Summary of change in volume per atom, maximum gap near the Fermi level and distance to the site's neighbours across chlorine-doped crystals that contain tellurium

I've put the change in volume per atom, maximum gap near the Fermi level and distance to the site's neighbours of 13 chlorine-doped crystals that contain tellurium into the table below. The figures come from r2SCAN calculations run in the unnamed plane-wave code.

```
crystal      crystal structure                                                                 defect  change in volume (%)  max. gap near the Fermi level (eV)  mean distance to neighbours (Å)
ZnInAsTe                   R3m                                             Cl-doped, cell of 28 atoms                  0.50                                0.65                             2.77
Zn3Cd3TeSe5               P3m1                                             Cl-doped, cell of 36 atoms                  2.15                                0.84                             2.86
Ge4Te3S                     Cm                                             Cl-doped, cell of 32 atoms                  0.39                                0.35                             2.85
BeTe               zinc blende                                             Cl-doped, cell of 54 atoms                 −0.57                                2.18                             2.55
MgHgTe2                  I-42d                                             Cl-doped, cell of 40 atoms                  0.88                                1.25                             3.09
AlAgTe2                  I-42d                                             Cl-doped, cell of 32 atoms                  0.47                                1.44                             2.92
Zn3TeSeS                  P3m1                                             Cl-doped, cell of 36 atoms                  2.36                                0.64                             2.67
Cd3TeSe2                Cmc2_1                                             Cl-doped, cell of 36 atoms                  1.25                                1.09                             2.83
SrGa2Te2Se2               Cccm                                             Cl-doped, cell of 28 atoms                 −0.46                                1.40                             2.89
Ga4SnSb2Te               I-42m                                             Cl-doped, cell of 32 atoms                  0.50                                0.29                             2.81
Zn3CdTe2SeS                 Cm                                             Cl-doped, cell of 32 atoms                  2.38                                1.27                             2.77
Ga2TeS2                 I4_1md                                             Cl-doped, cell of 30 atoms                  1.49                                1.33                             2.87
HgTe                    P3_221  Cl-doped, +2.25% biaxial strain in the (0001) plane, cell of 24 atoms                 −0.38                                0.56                             2.71
```

Cl-doped Zn3CdTe2SeS has the largest change in volume per atom in the table, at 2.38 %, and Cl-doped BeTe the smallest, at −0.57 %. Comparing change in volume per atom with maximum gap near the Fermi level across these crystals, I find no recognisable pattern.

Compare Cl-doped MgHgTe2 and Cl-doped Zn3CdTe2SeS: nearly equal in maximum gap near the Fermi level (1.25 eV, 1.27 eV), yet clearly apart in change in volume per atom (0.88 %, 2.38 %). Averaged over the 4 crystals that contain zinc, the change in volume per atom is 1.85 %. For the others it is 0.40 %.